Band gap and mean nearest-neighbour distance across crystals that contain oxygen, as calculated

Unnamed-code calculations at the HSE06 level supplied the band gap and mean nearest-neighbour distance of the 20 crystals that contain oxygen collected here. Unlike the other columns, the mean atomic mass comes straight from the formula rather than from the calculations. Some of the crystals in this list exist only on paper, and calculations of this kind do not reveal which of them can be made.

\begin{tabular}{lrrrr}
\hline
crystal & structure & band gap (eV) & mean atomic mass (u) & mean nearest-neighbour distance (Å) \\
\hline
SiO2 & rutile & 7.8 & 20.0 & 1.756 \\
Zn4Si3GeO12 & R3 & 5.2 & 30.5 & 1.826 \\
Ca3V2O8 & C2/m & 5.2 & 26.9 & 1.830 \\
Mg2Zr3TiO10 & Cm & 5.1 & 33.1 & 1.976 \\
Ba2LaTaO6 & Fm-3m & 5.0 & 69.1 & 2.242 \\
ZrTiO4 & Pc & 4.6 & 33.8 & 1.905 \\
HfTiO4 & Pmc2\_1 & 4.3 & 48.4 & 1.892 \\
Zn4SiGe3O12 & R3 & 4.1 & 35.0 & 1.867 \\
HfTiO4 & I4\_1md & 4.0 & 48.4 & 1.961 \\
Ba3Lu2O6 & I4/mmm & 3.9 & 78.0 & 2.264 \\
ScGa4In3O12 & C2/m & 3.7 & 43.0 & 1.982 \\
Ba2TaBiO6 & R-3 & 3.6 & 76.1 & 2.172 \\
PbTiO3 & R3m & 3.6 & 60.6 & 1.972 \\
MgHgO2 & R-3m & 3.3 & 64.2 & 2.003 \\
La2MnNiO6 & R-3 & 2.9 & 48.7 & 2.009 \\
Al3Si5N9O & Pbcm & 2.6 & 20.2 & 1.722 \\
Ba4P2O & Cmce & 1.6 & 89.6 & 2.875 \\
LaSiO & R-3m & 1.0 & 61.0 & 2.404 \\
BaSrCuO3 & Pmmn & 0.0 & 56.1 & 2.157 \\
Ti4C3O & Cmmm & 0.0 & 30.4 & 2.120 \\
\hline
\end{tabular}

No other crystal in the table reaches the mean nearest-neighbour distance of Ba4P2O, 2.875 Å, and none falls below that of Al3Si5N9O, 1.722 Å. Sorting the table by mean nearest-neighbour distance reveals a broad trend: crystals with a larger mean nearest-neighbour distance mostly have a higher mean atomic mass too. Ti4C3O and HfTiO4 (Pmc2_1) do not fit the pattern. The mean nearest-neighbour distance of Ti4C3O, 2.120 Å, is larger than that of HfTiO4 (Pmc2_1), 1.892 Å, but its mean atomic mass is lower: 30.4 u versus 48.4 u.